### Table of maximum atomic spin moment, mean nearest-neighbour distance and density for crystals of space group R3m

Values of maximum atomic spin moment, mean nearest-neighbour distance and density for 8 crystals of space group R3m. They were calculated in VASP with PBEsol. Unlike the other columns, the mean atomic mass is derived from the formula.

```
crystal,max. spin moment of an atom (μB),mean nearest-neighbour distance (Å),density (g/cm³),mean atomic mass (u)
Co2Pt2SnSb,1.719,2.58,11.4,124.75
SrEuNF,6.536,2.53,6.5,68.15
Fe2NiPt,2.705,2.51,12.3,91.37
CrAgSeS,2.878,2.41,6.0,67.72
ZrCrCN,2.154,2.14,6.8,42.31
MgCdCu2O4,0.225,1.98,5.5,40.98
Li2Mn3FeO8,3.524,1.88,4.5,25.90
Fe2NF,2.914,1.85,5.6,36.17
```

The density of Fe2NiPt is 12.3 g/cm³, the highest here. The density of Li2Mn3FeO8 is 4.5 g/cm³, the lowest here. Density and mean atomic mass tend to rise together. Where the density is higher, the mean atomic mass is mostly higher. Fe2NiPt goes against this: its density is higher than that of Co2Pt2SnSb (12.3 g/cm³ against 11.4 g/cm³), yet its mean atomic mass is lower (91.37 u against 124.75 u). The volume per atom of Co2Pt2SnSb is 18.20 Å³, against 12.36 Å³ for Fe2NiPt. This is why Co2Pt2SnSb is the less dense of the two, despite its heavier atoms. Some of these crystals exist only on paper. Calculations of this kind cannot tell which ones can be made.